We calculated the band gaps of 13 crystals of space group P1 that contain phosphorus with HSE06, running the calculations in VASP. The table gathers the results. The structures used here were relaxed beforehand with r2SCAN, another method. Unlike the other values, the mean atomic mass is simply worked out from the formula of each crystal.

| crystal | mean atomic mass (u) | band gap (eV) |
|---|---|---|
| Zn4AsPH2O10 | 29.41 | 4.8 |
| Cd2GeSnAsP3 | 73.00 | 1.2 |
| Hg2GeSnAsP3 | 95.05 | 0.3 |
| AlIn3As2P2 | 72.90 | 1.5 |
| Al2GaInSbP3 | 56.65 | 1.5 |
| Al4Ga2Sb3AsP2 | 62.46 | 1.6 |
| Al3InAs2P2 | 50.94 | 2.2 |
| Al5In3As4P4 | 56.43 | 2.1 |
| Cd2SiGeAsP3 | 61.67 | 1.9 |
| Mg2GeSnAs3P | 61.96 | 1.6 |
| Zn2Ge2SbAsP2 | 66.83 | 1.3 |
| Cd2SiGeAs3P | 72.66 | 1.3 |
| Al2In4SbAs3P2 | 76.81 | 1.1 |

- Of all the crystals listed, Zn4AsPH2O10 has the largest band gap and Hg2GeSnAsP3 the smallest band gap, with 4.8 eV and 0.3 eV.
- A crystal with a larger band gap will, more often than not, have a lower mean atomic mass.
- AlIn3As2P2 and Zn2Ge2SbAsP2 run against this tendency. AlIn3As2P2 has the larger band gap of the two (1.5 eV and 1.3 eV), while its mean atomic mass is higher (72.90 u and 66.83 u).